## A table of estimated Vickers hardness and elastic constant C11 for crystals that contain aluminium

Collected here are 13 crystals that contain aluminium together with their estimated Vickers hardness and elastic constant C11, as calculated in VASP with PBEsol.

| crystal | estimated Vickers hardness (GPa) | C11 (GPa) |
|---|---|---|
| Al2GaIn3Sb6 (P-4m2) | 3.70 | 85.8 |
| AlGa2BN4 (P-42m) | 21.25 | 357.1 |
| AlGa2Sb3 (P3m1) | 4.59 | 98.3 |
| AlGa2PN2 (P3m1) | 9.56 | 213.7 |
| GaAlN2 (P-4m2) | 16.92 | 383.6 |
| AlIn5Sb3As3 (P3m1) | 3.52 | 84.0 |
| AlB2N3 (P3m1) | 28.72 | 563.5 |
| InAlN2 (P-4m2) | 11.90 | 303.8 |
| Al4Ga2As5P (P3m1) | 6.13 | 133.8 |
| Al3GaSb2As2 (R3m) | 4.80 | 104.5 |
| AlGa4Sb5 (I-4m2) | 4.64 | 98.4 |
| Al2SbP (P3m1) | 5.13 | 114.9 |
| Al2GaSbP2 (I-4m2) | 5.93 | 133.4 |

Crystals with a higher elastic constant C11 tend to have a higher estimated Vickers hardness as well. One exception is GaAlN2, which has a higher elastic constant C11 than AlGa2BN4 (383.6 GPa against 357.1 GPa) but a lower estimated Vickers hardness (16.92 GPa against 21.25 GPa). The mean elastic constant C11 is 364.3 GPa for the 5 crystals that contain nitrogen and 106.6 GPa for those that do not.